Listed below are the effective electron mass, volume per atom and density of 15 crystals that contain oxygen, each of them calculated at the vdW-DF level with SIESTA.

```
crystal	structure	electron mass (mₑ)	volume per atom (Å³)	density (g/cm³)
Ge2SnO6	C2	0.42	15.60	4.258
ZrHfSn2O8	P222	0.47	12.10	7.262
KPH2SO3	Cm	0.48	15.02	2.102
TiO2	I4_1/amd	0.62	12.00	3.685
HfO2	I4_1/amd	0.64	14.55	8.008
ScAlO3	cubic perovskite	0.67	9.95	4.003
Ba2SrZrTi2O9	Cmmm	0.69	13.93	5.510
LaAlO3	cubic perovskite	0.74	11.43	6.217
Ba2SrHfTi2O9	Cmmm	0.76	13.82	6.253
TiSiO4	Cmmm	0.86	9.59	4.040
NaScO2	I4_1/amd	0.88	11.96	3.470
Zr2HfSnO8	P-42m	0.93	11.83	7.106
CsReO4	I4_1/amd	2.27	22.62	4.687
HfWO5	Cc	2.34	12.99	8.076
NaReO4	I4_1/amd	3.14	17.54	4.311
```

The highest density in the table is found for HfWO5, namely 8.076 g/cm³, and the lowest for KPH2SO3, namely 2.102 g/cm³. In this table, the effective electron mass and the density do not appear to be related in any clear way. The 5 crystals that contain hafnium have a mean density of 7.341 g/cm³, while the remaining ones have a mean of 4.228 g/cm³.